This table brings together the elastic constant C11, minimum optical phonon frequency, mean nearest-neighbour distance and elastic constant C12 of 12 crystals that contain vanadium. The numbers come from calculations with MACE-MPA-0 in MACE 0.3.16.

| crystal | C11 (GPa) | min. optical phonon at Γ (cm⁻¹) | mean nearest-neighbour distance (Å) | C12 (GPa) |
|---|---|---|---|---|
| V3Zn8Pt (P4/mmm) | 173.6 | 70.9 | 2.707 | 110.8 |
| VWN2 (P4/mmm) | 417.7 | -155.2 | 2.103 | 441.7 |
| VBC2 (R3m) | 283.0 | 97.7 | 1.741 | 128.8 |
| VBeAg2Se4 (I-4) | 66.8 | 35.4 | 2.382 | 46.2 |
| ZrVSiN (R3m) | 171.2 | 91.4 | 2.243 | 88.6 |
| ZrVAl6 (P4/mmm) | 160.4 | 129.5 | 2.752 | 73.6 |
| V6NiCu (Pm-3) | 225.6 | 85.3 | 2.390 | 88.9 |
| TaVC2 (P-3m1) | 515.9 | 116.2 | 2.178 | 187.7 |
| TaV3C4 (Pm-3m) | 674.6 | 146.1 | 2.127 | 148.4 |
| HfTiVN3 (P3m1) | 406.2 | 107.5 | 2.132 | 148.2 |
| VCr2AlSe6 (R3) | 112.8 | 106.3 | 2.533 | 33.7 |
| VAlC2 (P6_3mc) | 331.9 | 123.8 | 1.914 | 161.8 |

TaV3C4 stands out with the highest elastic constant C11 in the table (674.6 GPa), and VBeAg2Se4 has the lowest elastic constant C11 (66.8 GPa). There is a general tendency for a higher elastic constant C11 to come with a higher elastic constant C12, with some exceptions. Compare VWN2 with TaV3C4: the elastic constant C12 is higher for VWN2 (441.7 GPa against 148.4 GPa), while the elastic constant C11 is lower (417.7 GPa against 674.6 GPa). Averaged over the 4 crystals that contain carbon, the elastic constant C11 is 451.4 GPa. For the others it is 216.8 GPa. Close in elastic constant C12 (148.4 GPa and 148.2 GPa), TaV3C4 and HfTiVN3 still end up well apart in elastic constant C11 (674.6 GPa and 406.2 GPa). A word on reading the phonon frequencies below: any negative entry is really an imaginary frequency, and it shows that the structure is not stable in this form. The calculations cover every crystal listed, but they don't show whether each one can be made, and some exist only on paper so far.